### Crystals of space group P4mm that contain iodine: lattice parameter c and band gap

This page gathers lattice parameter c and band gap for 8 crystals of space group P4mm that contain iodine. None of these numbers are measured. They come from PBE calculations run in VASP 6.6.1.

| crystal | c (Å) | band gap (eV) |
|---|---|---|
| V2SeI2O | 9.48 | 0.00 |
| Zr2Ge2PI | 9.20 | 0.00 |
| Hf2Sn2PI | 8.47 | 0.00 |
| CsNaHI | 7.78 | 3.06 |
| RbNaHI | 7.46 | 3.28 |
| KNaHI | 7.19 | 3.48 |
| KLiHI | 6.97 | 3.88 |
| CsSrICl2 | 6.71 | 4.39 |

The largest lattice parameter c in the table belongs to V2SeI2O (9.48 Å). The smallest lattice parameter c belongs to CsSrICl2 (6.71 Å). If you compare pairs of crystals, the one with the larger lattice parameter c mostly has the smaller band gap. The 4 crystals that contain hydrogen have a mean lattice parameter c of 7.35 Å. For the others the mean is 8.46 Å. Compared with measurements, band gaps from PBE are usually too small. Keep in mind that not every crystal listed here has necessarily been made. Some are known only from calculations, and these calculations cannot show whether they can be made.